The following 10 crystals of space group P-3m1 that contain selenium are shown with formation energy, density, band gap and mean nearest-neighbour distance. The calculations used r2SCAN and were run in VASP 6.6.1.

| crystal | formation energy (eV/atom) | density (g/cm³) | band gap (eV) | mean nearest-neighbour distance (Å) |
|---|---|---|---|---|
| Cd2SnTe2Se | -0.418 | 6.8 | 0.00 | 2.991 |
| Hg2SnTe2Se | -0.157 | 8.5 | 0.00 | 2.986 |
| ScAg3Bi2Se6 | -0.618 | 7.3 | 0.88 | 2.854 |
| Zn2SnTe2Se | -0.291 | 6.6 | 0.00 | 2.854 |
| Ag3Bi2AsSe6 | -0.227 | 7.5 | 0.00 | 2.850 |
| SrAg2Se2 | -1.027 | 6.2 | 0.97 | 2.817 |
| Cd4Hg2Se3S3 | -0.445 | 7.5 | 0.00 | 2.777 |
| Mg2Cd4Se3S3 | -0.970 | 5.5 | 0.34 | 2.737 |
| Mg3Se2S | -1.524 | 3.7 | 2.55 | 2.676 |
| ScGa2InSe6 | -0.863 | 5.2 | 0.00 | 2.570 |

Crystals with a higher formation energy mostly have a higher density too. Not every pair fits. For Zn2SnTe2Se the formation energy is -0.291 eV/atom, for ScAg3Bi2Se6 it is -0.618 eV/atom, so Zn2SnTe2Se has the higher formation energy. Its density, 6.6 g/cm³, is still lower than that of ScAg3Bi2Se6, 7.3 g/cm³. ScGa2InSe6 and SrAg2Se2 likewise do not follow the tendency. With -0.863 eV/atom, the formation energy of ScGa2InSe6 is higher than the -1.027 eV/atom of SrAg2Se2. Its density of 5.2 g/cm³ is nonetheless lower than 6.2 g/cm³. Crystals that contain sulfur, 3 of them, have a mean density of 5.6 g/cm³. The remaining ones have a mean of 6.9 g/cm³. Of these crystals, Hg2SnTe2Se has the highest density, at 8.5 g/cm³. Mg3Se2S has the lowest density, at 3.7 g/cm³.